Computed mean nearest-neighbour distance and density, crystals of space group I-42m

For 15 crystals of space group I-42m I calculated the mean nearest-neighbour distance and density with MACE-MPA-0+D3(BJ), using MACE. The results are in the table. The mean atomic mass needs no calculation beyond the formula itself.

\begin{tabular}{lrrr}
\hline
crystal & mean nearest-neighbour distance (Å) & mean atomic mass (u) & density (g/cm³) \\
\hline
BaCaSn2O6 & 2.1820 & 51 & 6.3 \\
KYHf2O6 & 2.1719 & 58 & 7.3 \\
KYSn2O6 & 2.1600 & 46 & 5.9 \\
LuYIn2O6 & 2.1464 & 59 & 7.4 \\
Zr3SnO8 & 2.0617 & 43 & 6.2 \\
KScTi2O6 & 2.0404 & 28 & 4.2 \\
BaAl2SnO6 & 2.0341 & 41 & 6.0 \\
ScTi2AgO6 & 2.0333 & 34 & 5.3 \\
BaZrAl2O6 & 2.0313 & 38 & 5.8 \\
LaLuAl2O6 & 1.9903 & 46 & 7.4 \\
SrZrAl2O6 & 1.9862 & 33 & 5.3 \\
BaTiAl2O6 & 1.9809 & 34 & 5.2 \\
CaZrAl2O6 & 1.9566 & 28 & 4.7 \\
Na3VO4 & 1.9490 & 23 & 2.6 \\
AgIO4 & 1.9041 & 50 & 5.0 \\
\hline
\end{tabular}

The mean nearest-neighbour distance ranges from 1.9041 Å for AgIO4 to 2.1820 Å for BaCaSn2O6. As a rule in this table, a larger mean nearest-neighbour distance goes together with a higher density. KYSn2O6 and LaLuAl2O6 go against this. KYSn2O6 has the larger mean nearest-neighbour distance of the two, 2.1600 Å compared with 1.9903 Å, but its density, 5.9 g/cm³, is lower than the 7.4 g/cm³ of LaLuAl2O6. Likewise, KScTi2O6 does not follow the trend when set against SrZrAl2O6: with 2.0404 Å its mean nearest-neighbour distance is larger than the 1.9862 Å of SrZrAl2O6, and still its density is lower (4.2 g/cm³ vs. 5.3 g/cm³). LaLuAl2O6 and SrZrAl2O6 have nearly the same mean nearest-neighbour distance (1.9903 Å and 1.9862 Å) but clearly different densities: 7.4 g/cm³ and 5.3 g/cm³.